For 8 sheets that contain phosphorus, the density of states near the Fermi level, maximum atomic spin moment and energy above the bulk were calculated with rev-vdW-DF2 using VASP 6.6.1, and the results are given below.

| crystal | form | DOS within 0.2 eV of the Fermi level (states/eV per atom) | max. spin moment of an atom (μB) | energy above the bulk (J/m²) |
|---|---|---|---|---|
| Fe2PBr | 2 layers | 0.707 | 2.262 | 0.53 |
| Fe2PCl | 3 layers | 0.675 | 2.161 | 0.45 |
| CrPI | 3 layers | 0.614 | 2.364 | 0.44 |
| MnInPCl | 2 layers | 0.604 | 2.787 | 0.39 |
| MnPSe3 | single layer | 0.408 | 4.040 | 0.30 |
| Mn2P2Te3S3 | 2 layers | 0.362 | 3.942 | 0.33 |
| Mn2As3P2Cl3 | 2 layers | 0.249 | 3.958 | 0.50 |
| MnCrP2S6 | single layer | 0.224 | 3.940 | 0.32 |

The highest density of states near the Fermi level in the table is found for Fe2PBr (0.707 states/eV per atom), the lowest for MnCrP2S6 (0.224 states/eV per atom). Crystals with a larger maximum atomic spin moment tend to have a lower density of states near the Fermi level. Against this tendency, the density of states near the Fermi level of MnPSe3 (0.408 states/eV per atom) is higher than that of MnCrP2S6 (0.224 states/eV per atom), even though the maximum atomic spin moment of MnPSe3 (4.040 μB) is larger than that of MnCrP2S6 (3.940 μB). A mean density of states near the Fermi level of 0.369 states/eV per atom is obtained for the 5 crystals that contain manganese, compared with 0.665 states/eV per atom for the others.